Table of calculated elastic constant C33, elastic constant C13 and elastic constant C12: crystals of space group R3m

For 10 crystals of space group R3m, the elastic constant C33, elastic constant C13 and elastic constant C12 were calculated with PET-OMat-S using UPET, and the results are given in the table.

```json
[
  {"crystal": "Ta3WMo3", "C33 (GPa)": 329.6, "C13 (GPa)": 185.18, "C12 (GPa)": 180},
  {"crystal": "Co2Ni3Cu2", "C33 (GPa)": 336.0, "C13 (GPa)": 99.36, "C12 (GPa)": 130},
  {"crystal": "Ge3C", "C33 (GPa)": 181.4, "C13 (GPa)": 53.25, "C12 (GPa)": 44},
  {"crystal": "Al2Ga3P4N", "C33 (GPa)": 185.2, "C13 (GPa)": 40.77, "C12 (GPa)": 55},
  {"crystal": "AlGa2BAs4", "C33 (GPa)": 156.5, "C13 (GPa)": 33.91, "C12 (GPa)": 41},
  {"crystal": "BaZrPI", "C33 (GPa)": 61.6, "C13 (GPa)": 28.82, "C12 (GPa)": 21},
  {"crystal": "Ga3In2As4P", "C33 (GPa)": 114.6, "C13 (GPa)": 28.70, "C12 (GPa)": 34},
  {"crystal": "Ga7Sb4P3", "C33 (GPa)": 113.1, "C13 (GPa)": 25.58, "C12 (GPa)": 32},
  {"crystal": "ZnCd3Te3Se", "C33 (GPa)": 68.9, "C13 (GPa)": 24.34, "C12 (GPa)": 28},
  {"crystal": "ZrSeS", "C33 (GPa)": 77.7, "C13 (GPa)": 19.67, "C12 (GPa)": 24}
]
```

Crystals with a higher elastic constant C12 tend to have a higher elastic constant C33 as well. The tendency does not hold for Ta3WMo3 and Co2Ni3Cu2. With an elastic constant C12 of 180 GPa, Ta3WMo3 exceeds Co2Ni3Cu2 (130 GPa), but its elastic constant C33, 329.6 GPa, is lower than that of Co2Ni3Cu2, 336.0 GPa. The highest elastic constant C12 in the table is found for Ta3WMo3 (180 GPa), and the lowest elastic constant C12 for BaZrPI (21 GPa).